**Crystals that contain silicon and their formation energy, mean nearest-neighbour distance and density**

This table holds the formation energy, mean nearest-neighbour distance and density of 13 crystals that contain silicon. The numbers come from PBEsol calculations run in GPAW 26.7.0. The mean atomic mass is not a calculated result. It follows from the formula.

<table>
<tr><th>crystal</th><th>formation energy (eV/atom)</th><th>mean nearest-neighbour distance (Å)</th><th>density (g/cm³)</th><th>mean atomic mass (u)</th></tr>
<tr><td>SnGeSiC (Pmm2)</td><td>0.415</td><td>2.1073</td><td>5.35</td><td>57.9</td></tr>
<tr><td>PtSi5SnC5 (P3m1)</td><td>0.025</td><td>1.9348</td><td>5.77</td><td>42.9</td></tr>
<tr><td>NiRuSiGe (P2_1)</td><td>−0.482</td><td>2.3821</td><td>8.54</td><td>65.1</td></tr>
<tr><td>NiWSi2 (P4/mmm)</td><td>−0.204</td><td>2.5456</td><td>9.83</td><td>74.7</td></tr>
<tr><td>PdPtIr2Si2Ge2 (Pm)</td><td>−0.591</td><td>2.4223</td><td>12.26</td><td>110.9</td></tr>
<tr><td>FeSiGe (Cmmm)</td><td>−0.267</td><td>2.4322</td><td>6.68</td><td>52.2</td></tr>
<tr><td>ZrTiPd2Si4 (Pm)</td><td>−0.594</td><td>2.4487</td><td>6.24</td><td>58.0</td></tr>
<tr><td>Hf2Si2PI (P4mm)</td><td>−0.723</td><td>2.6651</td><td>8.39</td><td>95.2</td></tr>
<tr><td>ZrHfMoSi6 (P2)</td><td>−0.593</td><td>2.5794</td><td>6.55</td><td>59.4</td></tr>
<tr><td>PdPtSiSn (Pmc2_1)</td><td>−0.549</td><td>2.4609</td><td>10.85</td><td>112.1</td></tr>
<tr><td>WSiO4 (F-43m)</td><td>−1.776</td><td>1.6724</td><td>3.44</td><td>46.0</td></tr>
<tr><td>TiNi2PdSi8 (Cmmm)</td><td>−0.327</td><td>2.3744</td><td>4.71</td><td>41.4</td></tr>
<tr><td>Ta2Si3Ge (Amm2)</td><td>−0.435</td><td>2.6886</td><td>9.68</td><td>86.5</td></tr>
</table>

Compare the mean nearest-neighbour distance and mean atomic mass columns. Mostly, where the mean nearest-neighbour distance is larger, the mean atomic mass is higher too. Take ZrHfMoSi6 and PdPtIr2Si2Ge2. The mean nearest-neighbour distance of ZrHfMoSi6 is larger (2.5794 Å vs. 2.4223 Å), but its mean atomic mass is lower (59.4 u vs. 110.9 u). This goes against the trend. The mean nearest-neighbour distance of ZrTiPd2Si4 is 2.4487 Å. That of PdPtSiSn is 2.4609 Å, almost the same. Still, their mean atomic mass values differ clearly: 58.0 u and 112.1 u.